### Crystals that contain carbon: Fermi velocity and density of states near the Fermi level

We calculate the Fermi velocity and density of states near the Fermi level of 8 crystals that contain carbon. We use r2SCAN+SOC and run the calculations in the unnamed code. The table below shows the results. The crystal structures come from an earlier relaxation with r2SCAN. The column of mean atomic mass needs no calculation. The formula determines it.

| crystal | mean Fermi velocity (×10⁵ m/s) | mean atomic mass (u) | DOS within 0.2 eV of the Fermi level (states/eV per atom) |
|---|---|---|---|
| TiVC (R3m) | 2.8 | 36.94 | 0.8 |
| TiNbC (R3m) | 3.5 | 50.93 | 0.7 |
| ZrNbC (R3m) | 4.0 | 65.38 | 0.6 |
| VWC2 (P-6m2) | 4.9 | 64.70 | 0.5 |
| TaC (zinc blende) | 7.5 | 96.48 | 0.3 |
| WSiC2 (P3m1) | 4.9 | 58.99 | 0.2 |
| TaWC2 (P3m1) | 3.7 | 97.20 | 0.6 |
| TaNbC2 (P-6m2) | 6.2 | 74.47 | 0.4 |

The density of states near the Fermi level ranges from 0.2 states/eV per atom for WSiC2 to 0.8 states/eV per atom for TiVC. The density of states near the Fermi level and the Fermi velocity tend to move in opposite directions. A higher density of states near the Fermi level usually goes with a lower Fermi velocity. WSiC2 has a density of states near the Fermi level of 0.2 states/eV per atom and a Fermi velocity of 4.9 ×10⁵ m/s. TaNbC2 has a higher density of states near the Fermi level, 0.4 states/eV per atom. Its Fermi velocity, 6.2 ×10⁵ m/s, is nonetheless higher. This pair goes against the trend.